Calculated maximum shift of a host atom and outward shift of the neighbours of indium vacancies

Using VASP with PBEsol, maximum shift of a host atom and outward shift of the neighbours were computed for 17 indium vacancies, and these values make up the table below.

```json
[
  {"crystal": "In4Sb3P", "crystal structure": "Pmm2", "defect": "In vacancy (next to 4 Sb), cell of 31 atoms", "max. shift of a host atom (Å)": 0.56, "mean outward shift of neighbours (Å)": -0.552},
  {"crystal": "In3Sb2As", "crystal structure": "P3m1", "defect": "In vacancy (next to 1 As and 3 Sb), cell of 23 atoms", "max. shift of a host atom (Å)": 0.48, "mean outward shift of neighbours (Å)": -0.463},
  {"crystal": "In4SbAsP2", "crystal structure": "P-4m2", "defect": "In vacancy (next to 2 P and 2 Sb), −0.75% biaxial strain in the (001) plane, cell of 31 atoms", "max. shift of a host atom (Å)": 0.63, "mean outward shift of neighbours (Å)": -0.460},
  {"crystal": "Ga2In2SbP3", "crystal structure": "Cmm2", "defect": "In vacancy, cell of 31 atoms", "max. shift of a host atom (Å)": 0.89, "mean outward shift of neighbours (Å)": -0.406},
  {"crystal": "GaIn2Sb2As", "crystal structure": "Pmn2_1", "defect": "In vacancy (next to 3 As and 1 Sb), cell of 23 atoms", "max. shift of a host atom (Å)": 0.74, "mean outward shift of neighbours (Å)": -0.387},
  {"crystal": "GaInP2", "crystal structure": "R3m", "defect": "In vacancy, cell of 27 atoms", "max. shift of a host atom (Å)": 0.48, "mean outward shift of neighbours (Å)": -0.376},
  {"crystal": "InAlSb2", "crystal structure": "I-42d", "defect": "In vacancy, cell of 31 atoms", "max. shift of a host atom (Å)": 0.36, "mean outward shift of neighbours (Å)": -0.346},
  {"crystal": "In5AsP4", "crystal structure": "R3m", "defect": "In vacancy (site 5 of 5), cell of 29 atoms", "max. shift of a host atom (Å)": 0.49, "mean outward shift of neighbours (Å)": -0.278},
  {"crystal": "GaIn3As2P2", "crystal structure": "P3m1", "defect": "In vacancy (next to 4 P), cell of 31 atoms", "max. shift of a host atom (Å)": 0.28, "mean outward shift of neighbours (Å)": -0.249},
  {"crystal": "InAg3", "crystal structure": "Cu3Au type", "defect": "In vacancy, cell of 31 atoms", "max. shift of a host atom (Å)": 0.05, "mean outward shift of neighbours (Å)": -0.053},
  {"crystal": "In2Ag9Au", "crystal structure": "P4/mmm", "defect": "In vacancy, cell of 23 atoms", "max. shift of a host atom (Å)": 0.07, "mean outward shift of neighbours (Å)": -0.043},
  {"crystal": "Ga3InN4", "crystal structure": "P3m1", "defect": "In vacancy, cell of 31 atoms", "max. shift of a host atom (Å)": 0.18, "mean outward shift of neighbours (Å)": 0.056},
  {"crystal": "AlGa2InO6", "crystal structure": "R3", "defect": "In vacancy, cell of 39 atoms", "max. shift of a host atom (Å)": 0.33, "mean outward shift of neighbours (Å)": 0.108},
  {"crystal": "Sc4In3N7", "crystal structure": "R-3m", "defect": "In vacancy (site 2 of 2), cell of 41 atoms", "max. shift of a host atom (Å)": 0.16, "mean outward shift of neighbours (Å)": 0.159},
  {"crystal": "In5BP2N4", "crystal structure": "P3m1", "defect": "In vacancy (site 5 of 5), cell of 35 atoms", "max. shift of a host atom (Å)": 0.17, "mean outward shift of neighbours (Å)": 0.166},
  {"crystal": "In3P2N", "crystal structure": "P3m1", "defect": "In vacancy (next to 1 N), +0.8% biaxial strain in the (0001) plane, cell of 23 atoms", "max. shift of a host atom (Å)": 0.39, "mean outward shift of neighbours (Å)": 0.170},
  {"crystal": "ScGaIn2O6", "crystal structure": "R3", "defect": "In vacancy (site 1 of 2), cell of 39 atoms", "max. shift of a host atom (Å)": 0.38, "mean outward shift of neighbours (Å)": 0.186}
]
```

Maximum shift of a host atom and outward shift of the neighbours tend to move in opposite directions here, a larger maximum shift of a host atom mostly coming with a smaller outward shift of the neighbours. The In vacancy in ScGaIn2O6 runs against this trend. Its maximum shift of a host atom is larger than that of the In vacancy in InAg3 (0.38 Å against 0.05 Å), yet its outward shift of the neighbours is larger (0.186 Å against -0.053 Å). We find a further exception in the In vacancy in In3P2N and the In vacancy in In2Ag9Au. Although the In vacancy in In3P2N has the larger maximum shift of a host atom of the two, 0.39 Å compared with 0.07 Å, its outward shift of the neighbours (0.170 Å) is larger than that of the In vacancy in In2Ag9Au (-0.043 Å). The 6 crystals that contain antimony have a mean maximum shift of a host atom of 0.61 Å. The others average 0.27 Å. Reading down the column, the In vacancy in Ga2In2SbP3 has the largest maximum shift of a host atom, 0.89 Å, and the In vacancy in InAg3 the smallest, 0.05 Å.